This table covers 9 crystals that contain bromine. It shows densities of states near the Fermi level. These were computed with LDA, using GPAW. The crystal structures were relaxed beforehand with PBE+D3(BJ). The mean atomic mass is not a calculated result. It follows from the formula. These calculations do not show whether all of these crystals can be made. Some exist only on paper.

| crystal | structure | DOS within 0.2 eV of the Fermi level (states/eV per atom) | mean atomic mass (u) |
|---|---|---|---|
| AuBiAsBr | R3m | 0.1 | 140.19 |
| ScCuBr2F2 | P4mm | 0.2 | 51.05 |
| GaAuBr4 | Cmmm | 0.2 | 97.72 |
| TaPtAs2Br2 | Pm | 0.4 | 114.28 |
| ZrTiAs2Br2 | P2/m | 0.4 | 74.79 |
| VSbP2Br2 | P-6m2 | 0.6 | 65.74 |
| NbSbAs2Br2 | P-6m2 | 0.7 | 87.39 |
| WPBr | P-6m2 | 0.8 | 98.24 |
| OsI2Br2 | Cmmm | 1.0 | 120.77 |

There is no clear link between density of states near the Fermi level and mean atomic mass in these data. The density of states near the Fermi level ranges from 0.1 states/eV per atom for AuBiAsBr to 1.0 states/eV per atom for OsI2Br2.